The following table gives calculated values for 8 crystals that contain cobalt: the elastic constant C33 and longitudinal speed of sound, obtained with MACE-MPA-0 in MACE. Note on the mass column: these values follow from the formulas and are not calculated results.

| crystal | structure | C33 (GPa) | mean atomic mass (u) | longitudinal speed of sound (km/s) |
|---|---|---|---|---|
| V7Co | I4/mmm | 298 | 52 | 6.46 |
| NbCo6Mo | P-6m2 | 416 | 68 | 6.30 |
| Al2CoCu | R3m | 217 | 44 | 5.79 |
| Fe2Co3Pt2 | I4/mmm | 229 | 97 | 4.97 |
| CoCu3Pt2 | P3m1 | 298 | 107 | 4.58 |
| CoNiSn2 | P-3m1 | 138 | 89 | 4.43 |
| CoCu2Ag | P6/mmm | 134 | 73 | 4.27 |
| Al2CoPt3 | P4mm | 199 | 116 | 4.17 |

The elastic constant C33 ranges from 134 GPa for CoCu2Ag to 416 GPa for NbCo6Mo. The elastic constant C33 mostly follows the longitudinal speed of sound: crystals with a higher longitudinal speed of sound generally show a higher elastic constant C33. An exception can be seen in Al2CoCu and CoCu3Pt2. With a longitudinal speed of sound of 5.79 km/s against 4.58 km/s, Al2CoCu has the higher longitudinal speed of sound, and still its elastic constant C33 is lower: 217 GPa against 298 GPa for CoCu3Pt2.